**Crystals that contain calcium: calculated formation energy, mean nearest-neighbour distance, band gap and density**

Calculated with PBEsol in GPAW 26.7.0, the formation energy, mean nearest-neighbour distance, band gap and density of 13 crystals that contain calcium are collected in the table below.

```
crystal            formation energy (eV/atom)  mean nearest-neighbour distance (Å)  band gap (eV)  density (g/cm³)
Ca3ZnF8 (Pm-3m)                       -3.4680                                2.255            5.0              3.7
K2CaC2O6 (R-3m)                       -2.0854                                1.661            4.4              2.6
CaZr2PbO6 (Pmm2)                      -2.9088                                2.098            3.3              6.2
Ca3WO6 (Fm-3m)                        -2.6521                                2.128            2.7              4.9
BaCaSn2O6 (Imm2)                      -2.2835                                2.147            1.8              6.4
CaRh2Ge2 (I4/mmm)                     -0.8256                                2.586            0.0              7.4
Ca3HfAs2C (P-6m2)                     -0.4585                                2.604            0.0              4.6
CaZrIr4 (F-43m)                       -0.5355                                2.766            0.0             14.8
CaCuP (P6_3/mmc)                      -0.8967                                2.544            0.0              4.1
CaTl2Si2 (P4mm)                        0.2348                                2.827            0.0              5.9
CaPtO2 (R-3m)                         -1.4257                                1.987            0.0              7.5
Ca2Bi (I4/mmm)                        -0.8068                                3.230            0.0              5.0
CaMg2 (P6/mmm)                        -0.0464                                3.196            0.0              1.7
```

Formation energy and mean nearest-neighbour distance tend to rise together here, with some exceptions. Against the tendency, K2CaC2O6 shows a higher formation energy than Ca3ZnF8 (-2.0854 eV/atom vs. -3.4680 eV/atom), while its mean nearest-neighbour distance is smaller (1.661 Å vs. 2.255 Å). The same break in the pattern appears for Ca3HfAs2C and Ca2Bi. Ca3HfAs2C's formation energy is higher, at -0.4585 eV/atom against -0.8068 eV/atom, whereas Ca3HfAs2C's mean nearest-neighbour distance is smaller, at 2.604 Å against 3.230 Å.